Table of distance to the site's neighbours and density of states near the Fermi level for point defects in crystals that contain titanium

This entry collects the distance to the site's neighbours and density of states near the Fermi level of 11 point defects in crystals that contain titanium. The values are results of r2SCAN calculations performed with the unnamed plane-wave code.

```
crystal     crystal structure                                                               defect  mean distance to neighbours (Å)  DOS within 0.4 eV of the Fermi level (states/eV per atom)
TiRuO4                   Cmmm                                                              12.5% N                           1.9330                                                       0.26
Hf2Ti3CN4                R-3m                                           Nb-doped, cell of 40 atoms                           2.2031                                                       0.35
Ti2CN                    R-3m                                                              14.3% O                           2.2105                                                       0.32
Hf4Ti3N7                 R-3m                                                              14.3% O                           2.2708                                                       0.38
TiN                    I4/mmm  S-doped, +0.75% biaxial strain in the (001) plane, cell of 32 atoms                           2.3149                                                       0.40
Ti2BrN                  P-6m2    F-doped, −1% biaxial strain in the (0001) plane, cell of 36 atoms                           2.3172                                                       0.54
Ba3TiTa2O9              P-3m1                                            S-doped, cell of 45 atoms                           2.3385                                                       0.26
Ti2TaCo3                   Cm                                                             16.7% Nb                           2.7219                                                       0.89
Ti2Pd                  I4/mmm                                                               20% Pt                           2.7266                                                       0.68
Ti6Ga2C                P4/mmm                                           Ta-doped, cell of 36 atoms                           2.8618                                                       0.92
TiAg                   P4/nmm                                           Ta-doped, cell of 32 atoms                           2.8852                                                       0.58
```

A tendency is apparent: the density of states near the Fermi level is mostly higher in those crystals where the distance to the site's neighbours is larger. An exception is found in S-doped Ba3TiTa2O9 and Hf4Ti3N7 with 14.3% O. The distance to the site's neighbours of S-doped Ba3TiTa2O9 is larger (2.3385 Å against 2.2708 Å), but its density of states near the Fermi level, at 0.26 states/eV per atom, is lower than that of Hf4Ti3N7 with 14.3% O, at 0.38 states/eV per atom. Taking separately the 5 crystals that contain nitrogen, one obtains a mean distance to the site's neighbours of 2.2633 Å. The remaining crystals give 2.5778 Å. The density of states near the Fermi level of F-doped Ti2BrN is 0.54 states/eV per atom, that of S-doped Ba3TiTa2O9 is 0.26 states/eV per atom, even though the two crystals hardly differ in distance to the site's neighbours (2.3172 Å and 2.3385 Å). The values of distance to the site's neighbours lie between 1.9330 Å, found for TiRuO4 with 12.5% N, and 2.8852 Å, found for Ta-doped TiAg.